Calculated density and mean nearest-neighbour distance for crystals of space group C2/m

Using Quantum ESPRESSO with PBEsol, we obtained the density and mean nearest-neighbour distance of 8 crystals of space group C2/m, listed in the table below. No calculation was needed for the mean atomic mass, which follows from the formula.

| crystal | density (g/cm³) | mean nearest-neighbour distance (Å) | mean atomic mass (u) |
|---|---|---|---|
| HfTa2NbC4 | 12.583 | 2.222 | 85.17 |
| NiPt2Te3 | 10.698 | 2.543 | 138.61 |
| TaP2 | 8.649 | 2.443 | 80.97 |
| Ge3Te2Se | 6.306 | 2.850 | 92.01 |
| Se | 6.008 | 2.660 | 78.97 |
| Al3Ni | 4.173 | 2.566 | 34.91 |
| Na5Br2Cl3 | 2.668 | 2.813 | 38.11 |
| Al8Si3C3 | 2.581 | 2.095 | 24.01 |

Knowing the mean nearest-neighbour distance of a crystal here says little about its mean atomic mass. Ge3Te2Se reaches the largest mean nearest-neighbour distance in the table (2.850 Å), while Al8Si3C3 has the smallest (2.095 Å). With mean nearest-neighbour distances of 2.543 Å and 2.566 Å, NiPt2Te3 and Al3Ni are close in mean nearest-neighbour distance. Their mean atomic masses differ clearly, at 138.61 u and 34.91 u.